### Calculated minimum direct gap and lattice parameter a of crystals of space group P2/m

Here are the minimum direct gap and lattice parameter a of 12 crystals of space group P2/m, as obtained from PBEsol calculations with CP2K 2026.2. The mean atomic mass follows from the formula alone and was not computed.

```
crystal     minimum direct gap (eV)  a (Å)  mean atomic mass (u)
YSc2InN4                      0.701   5.63                    44
TaNbO5                        2.673   5.63                    51
YSc2AlN4                      0.165   5.52                    33
Sc2AlInN4                     1.470   5.36                    36
Sc2AlGaN4                     1.064   5.23                    30
Na3Co3GeO8                    0.890   4.95                    30
ZrHf2GeO8                     2.404   4.72                    54
Hf2GeSnO8                     1.718   4.72                    56
Hf2SiGeO8                     1.677   4.59                    49
HfGe3O8                       1.169   4.55                    44
Ge3SnO8                       0.592   4.54                    39
TiGe3O8                       1.093   4.51                    33
```

The minimum direct gap ranges from 0.165 eV for YSc2AlN4 up to 2.673 eV for TaNbO5. There is a tendency for the mean atomic mass to be higher where the minimum direct gap is larger.

An exception to this is Sc2AlGaN4 compared with Ge3SnO8. Its minimum direct gap is larger (1.064 eV against 0.592 eV), and still its mean atomic mass (30 u) is lower than that of Ge3SnO8 (39 u). The mean minimum direct gap is 1.527 eV among the 8 crystals that contain oxygen and 0.850 eV among the others.